## Crystals of space group P4/mmm: density, volume per atom and density of states near the Fermi level

The 8 crystals of space group P4/mmm in the following table are characterised by their density, volume per atom and density of states near the Fermi level, each value being the result of a calculation with optB88-vdW in VASP.

```
crystal	density (g/cm³)	volume per atom (Å³)	DOS within 0.2 eV of the Fermi level (states/eV per atom)
TiNbN2	6.741	10.4	0.49
GaNi5P	8.031	11.6	0.20
CdPbH4	7.043	12.7	0.11
Al3NiCu2	5.744	12.9	0.24
Al2CuIr	9.504	13.5	0.28
SrCrO2	5.217	13.7	0.74
MgZnTe2	5.626	25.4	0.37
LaY4Mg5	3.712	27.6	1.22
```

Comparing the density with the density of states near the Fermi level, one finds that a higher density goes with a lower density of states near the Fermi level in most of the table. A departure from this tendency is seen for Al2CuIr and CdPbH4. Of the two, Al2CuIr has the higher density, 9.504 g/cm³ compared with 7.043 g/cm³, whereas its density of states near the Fermi level, 0.28 states/eV per atom, is higher than the 0.11 states/eV per atom of CdPbH4. The highest density of states near the Fermi level in the table belongs to LaY4Mg5 and the lowest to CdPbH4, the two values being 1.22 states/eV per atom and 0.11 states/eV per atom.